Below are calculated values for 8 point defects in crystals that contain tellurium. The table gives the change in volume per atom and distance to the site's neighbours, computed with rVV10 in the unnamed plane-wave code.

```
crystal,crystal structure,defect,change in volume (%),mean distance to neighbours (Å)
Hf2TeSeS2,P3m1,"Lu-doped, cell of 24 atoms",0.178,2.731
Sb2Te2Se,R-3m,"Cl-doped, cell of 35 atoms",-0.124,3.035
In3Te4,R-3m,"Sn-doped, cell of 28 atoms",0.557,3.137
GeSb2Te4,R3m,"Pd-doped, cell of 28 atoms",-2.985,2.890
As2Te3,C2/m,8.33% Bi,-1.097,3.024
Zr3TiTe7Se,P3m1,"Bi-doped, cell of 36 atoms",-0.215,3.047
Sb2Te3,R-3m,12.5% Cu,-3.329,3.158
Mo4Te5S3,Cm,16.7% As,-0.142,2.582
```

The change in volume per atom does not follow the distance to the site's neighbours in any clear way here.